Table of change in volume per atom, distance to the site's neighbours and density of states near the Fermi level for point defects in crystals that contain mercury

For 15 point defects in crystals that contain mercury, the change in volume per atom, distance to the site's neighbours and density of states near the Fermi level were calculated with r2SCAN, using the unnamed plane-wave code, and are collected in the table.

```
crystal        crystal structure                                                              defect  change in volume (%)  mean distance to neighbours (Å)  DOS within 0.4 eV of the Fermi level (states/eV per atom)
HgReO3          cubic perovskite                                          Ga-doped, cell of 40 atoms                 -0.51                            1.984                                                       0.48
Cd5HgO6                     C2/m                                          Au-doped, cell of 36 atoms                  1.71                            2.289                                                       0.08
Ag2HgSnTe2Se2               Fmm2                                          Ga-doped, cell of 32 atoms                 -1.83                            2.537                                                       0.23
HgPt2Se3                   P-3m1                                          Ga-doped, cell of 36 atoms                  0.81                            2.537                                                       0.18
HgGeSb2                      R3m                                          Sn-doped, cell of 28 atoms                 -0.51                            2.768                                                       0.30
HgPt5P                    P4/mmm                                          Fe-doped, cell of 28 atoms                 -0.42                            2.847                                                       0.41
InHg                        R-3m                  12.5% Si, +2.4% biaxial strain in the (0001) plane                 -2.99                            2.856                                                       0.40
Ag5HgSn2                      Pm                                          Cd-doped, cell of 32 atoms                 -0.86                            2.993                                                       0.24
Ti4HgPbC2                  P-6m2                                          Ge-doped, cell of 32 atoms                 -1.83                            3.043                                                       0.45
LiHg3                   P6_3/mmc                  16.7% Mg, +1.2% biaxial strain in the (0001) plane                 -1.03                            3.120                                                       0.28
Ac4LiHgGe2                  R-3m                                          Zn-doped, cell of 32 atoms                 -0.72                            3.287                                                       0.78
SrHg                   CsCl type                                          Ga-doped, cell of 32 atoms                 -0.32                            3.400                                                       0.64
LaHg2                     P6/mmm  Sr-doped, −3% biaxial strain in the (0001) plane, cell of 36 atoms                  0.86                            3.530                                                       0.70
LaHg                      P4/mmm                       25% Cd, +3% biaxial strain in the (001) plane                  0.67                            3.617                                                       1.09
KHg2                        Imma                                          La-doped, cell of 24 atoms                 -3.67                            3.755                                                       0.56
```

Where the density of states near the Fermi level is higher, the distance to the site's neighbours is usually larger too. Not all crystals follow this pattern. For Ga-doped HgReO3, the density of states near the Fermi level is 0.48 states/eV per atom and thus higher than the 0.24 states/eV per atom of Cd-doped Ag5HgSn2, while the distance to the site's neighbours of Ga-doped HgReO3 (1.984 Å) is smaller than that of Cd-doped Ag5HgSn2 (2.993 Å). A second departure is seen between Fe-doped HgPt5P and LiHg3 with 16.7% Mg. The density of states near the Fermi level is higher for Fe-doped HgPt5P (0.41 states/eV per atom) than for LiHg3 with 16.7% Mg (0.28 states/eV per atom), whereas the distance to the site's neighbours is smaller for Fe-doped HgPt5P (2.847 Å) than for LiHg3 with 16.7% Mg (3.120 Å). The highest density of states near the Fermi level in the table is found for LaHg with 25% Cd (1.09 states/eV per atom), the lowest for Au-doped Cd5HgO6 (0.08 states/eV per atom).